Calculations with r2SCAN+rVV10, carried out in VASP 6.6.1, provide the substitution energy and maximum gap near the Fermi level of the 11 point defects in crystals that contain antimony listed in the table below.

\begin{tabular}{lrrrr}
\hline
crystal & crystal structure & defect & substitution energy (eV) & max. gap near the Fermi level (eV) \\
\hline
Sb2S3 & Pnma & Ge-doped, cell of 40 atoms & 1.7 & 0.94 \\
Sb2Te3 & R-3m & Hg-doped, cell of 35 atoms & 0.3 & 0.51 \\
GeSb2Te4 & R3m & Bi-doped, cell of 28 atoms & -0.3 & 0.29 \\
GeBiSbTe4 & R3m & Se-doped, cell of 28 atoms & -0.2 & 0.58 \\
Bi4Sb2Te8S & C2/m & Sn-doped, cell of 30 atoms & 0.3 & 0.31 \\
GeSb4Te6S & P-3m1 & Bi-doped, cell of 36 atoms & -0.3 & 0.26 \\
Bi3SbTe6 & R3m & Hf-doped, cell of 40 atoms & -1.2 & 0.60 \\
Bi3SbTe5Se & Cm & Ge-doped, cell of 40 atoms & 0.5 & 0.47 \\
Bi4Sb2Te9 & C2/m & Sc-doped, cell of 30 atoms & -3.2 & 0.86 \\
Ge2Sb4Te7Se & Cm & Cd-doped, cell of 28 atoms & -0.5 & 0.31 \\
GeSb4Te7 & P-3m1 & Si-doped, cell of 48 atoms & 0.8 & 0.23 \\
\hline
\end{tabular}

The maximum gap near the Fermi level ranges from 0.23 eV for Si-doped GeSb4Te7 to 0.94 eV for Ge-doped Sb2S3. Within this table, the substitution energy and the maximum gap near the Fermi level show no clear relation to each other. A mean maximum gap near the Fermi level of 0.33 eV is found for the 5 crystals that contain germanium, compared with 0.61 eV for the rest of the table.